# Calculated density and volume per atom across crystals of two elements

Using GPAW 26.7.0 with PBE, we calculated the density and volume per atom of 15 crystals of two elements, and the results are collected in the table. The mean atomic mass needs no calculation beyond the formula itself.

| crystal | structure | density (g/cm³) | volume per atom (Å³) | mean atomic mass (u) |
|---|---|---|---|---|
| VBe12 | I4/mmm | 2.42 | 8.40 | 12 |
| SiO2 | P6_222 | 2.34 | 14.22 | 20 |
| VP2 | P6/mmm | 4.75 | 13.16 | 38 |
| Sr3Ca5 | I4/mmm | 2.06 | 46.71 | 58 |
| CoCu | WC type | 8.80 | 11.56 | 61 |
| Sn4O5 | I4/m | 6.14 | 16.68 | 62 |
| V2Ga5 | P4/mbm | 6.85 | 15.60 | 64 |
| AgCl | wurtzite | 4.28 | 27.78 | 72 |
| Ge5Sn7 | P3m1 | 5.32 | 31.06 | 100 |
| Ge2Sn3 | P4/mbm | 6.76 | 24.62 | 100 |
| HfPd5 | F-43m | 11.90 | 16.52 | 118 |
| NbTe4 | P4/mcc | 6.64 | 30.16 | 121 |
| CaPb | P4/mmm | 6.77 | 30.34 | 124 |
| CoOs | WC type | 16.41 | 12.61 | 125 |
| InTl | Fd-3m | 9.17 | 28.90 | 160 |

As a rule, though not always, the entries with a higher mean atomic mass also show a higher density. For Ge5Sn7 (mean atomic mass 100 u, density 5.32 g/cm³) and CoCu (mean atomic mass 61 u, density 8.80 g/cm³), the tendency fails: the higher mean atomic mass belongs to Ge5Sn7, yet its density is lower. More room per atom decides the case of Ge5Sn7 and CoCu: 31.06 Å³ against 11.56 Å³. With density equal to mean atomic mass over volume per atom, this makes Ge5Sn7 the less dense crystal despite its heavier atoms. The comparison of NbTe4 with V2Ga5 runs against the tendency too: mean atomic mass is 121 u for NbTe4 and 64 u for V2Ga5, so NbTe4 has the higher mean atomic mass, but density is 6.64 g/cm³ for NbTe4 and 6.85 g/cm³ for V2Ga5, which makes it lower for NbTe4. Volume per atom explains why NbTe4 is less dense than V2Ga5 although its atoms are heavier: 30.16 Å³ against 15.60 Å³. Density is mean atomic mass divided by this volume. For CaPb and CoOs, the mean atomic mass hardly differs (124 u against 125 u), while the density does (6.77 g/cm³ against 16.41 g/cm³).